### Density and volume per atom for a set of crystals of space group Imm2 that contain tellurium

For 12 crystals of space group Imm2 that contain tellurium, the density and volume per atom were calculated with PBE using VASP. The results are collected in the following table. The mean atomic mass listed in the table is not a calculated result. It follows directly from the chemical formula.

```
crystal	density (g/cm³)	volume per atom (Å³)	mean atomic mass (u)
BaTe	4.94	44.55	132.47
CdTe	5.48	36.36	120.00
In2Te2O	5.01	33.22	100.17
Pb3TeSe2	7.75	32.41	151.19
NbTe	5.67	32.30	110.25
Zn5Ag2SiTe8	5.39	30.63	99.47
TiTe2	6.17	27.21	101.02
Zn2BeTe3	5.33	27.14	87.10
Be2CdTe3	5.35	26.57	85.54
Be3Te2Se	4.79	20.85	60.20
Be3Te2S	4.40	19.75	52.38
Be3TeSe2	4.52	19.14	52.10
```

A higher mean atomic mass generally goes together with a larger volume per atom in this table. Pb3TeSe2 and CdTe run against this tendency. Pb3TeSe2 has the higher mean atomic mass of the two (151.19 u against 120.00 u), yet its volume per atom is smaller (32.41 Å³ against 36.36 Å³).

Another exception concerns NbTe and In2Te2O. Of the two, NbTe has the higher mean atomic mass, 110.25 u as opposed to 100.17 u. Its volume per atom, however, is smaller than that of In2Te2O, at 32.30 Å³ against 33.22 Å³. The mean volume per atom is 22.69 Å³ among the 5 crystals that contain beryllium and 33.81 Å³ among those that do not. Of the crystals in the table, BaTe has the largest volume per atom (44.55 Å³) and Be3TeSe2 the smallest (19.14 Å³).